Calculated mean nearest-neighbour distance, density and minimum direct gap of crystals that contain boron

Given below: mean nearest-neighbour distance, density and minimum direct gap of 10 crystals that contain boron. All values were calculated with PBEsol+D3(BJ), using Quantum ESPRESSO 7.5.

| crystal | structure | mean nearest-neighbour distance (Å) | density (g/cm³) | minimum direct gap (eV) |
|---|---|---|---|---|
| BN | zinc blende | 1.56 | 3.550 | 8.9 |
| BN | wurtzite | 1.55 | 3.538 | 8.3 |
| BPO4 | I-4 | 1.48 | 2.825 | 7.7 |
| AlBN2 | P3m1 | 1.63 | 3.373 | 5.1 |
| BP | zinc blende | 1.94 | 3.068 | 3.4 |
| BP | wurtzite | 1.94 | 3.069 | 2.7 |
| BAs | wurtzite | 2.05 | 5.340 | 2.3 |
| AlBN2 | P-6m2 | 1.65 | 2.346 | 2.2 |
| B3As2P | Imm2 | 1.98 | 4.673 | 1.7 |
| AlBP2 | P3m1 | 2.06 | 2.693 | 1.3 |

Crystals with a larger minimum direct gap mostly have a smaller mean nearest-neighbour distance. BN (zinc blende) and BPO4 go against this. BN (zinc blende) has the larger minimum direct gap (8.9 eV against 7.7 eV), yet its mean nearest-neighbour distance is larger: 1.56 Å against 1.48 Å.